## Results for crystals of space group Cm: mean nearest-neighbour distances

Below are mean nearest-neighbour distances for 8 crystals of space group Cm, as obtained from calculations with MACE-MPA-0 in MACE 0.3.16. Mean atomic masses are derived from the formulas, not from the calculations.

\begin{tabular}{lrr}
\hline
crystal & mean atomic mass (u) & mean nearest-neighbour distance (Å) \\
\hline
GeBi2Te2S2 & 115.7 & 2.6711 \\
HfTiTaVSi8 & 56.9 & 2.4861 \\
Si2Ge3Sn & 65.5 & 2.4433 \\
In6AsP5 & 76.6 & 2.4353 \\
SiGe4Sn3C2 & 69.9 & 2.2357 \\
Al3Ga3AsN5 & 36.3 & 1.9797 \\
LuAlGaInO6 & 48.2 & 1.9391 \\
ZnAlGa3CdO8 & 38.7 & 1.9255 \\
\hline
\end{tabular}

A higher mean atomic mass mostly goes with a larger mean nearest-neighbour distance in this table. In6AsP5 and HfTiTaVSi8 do not follow this tendency. In6AsP5 has the higher mean atomic mass (76.6 u against 56.9 u), but its mean nearest-neighbour distance is smaller (2.4353 Å against 2.4861 Å).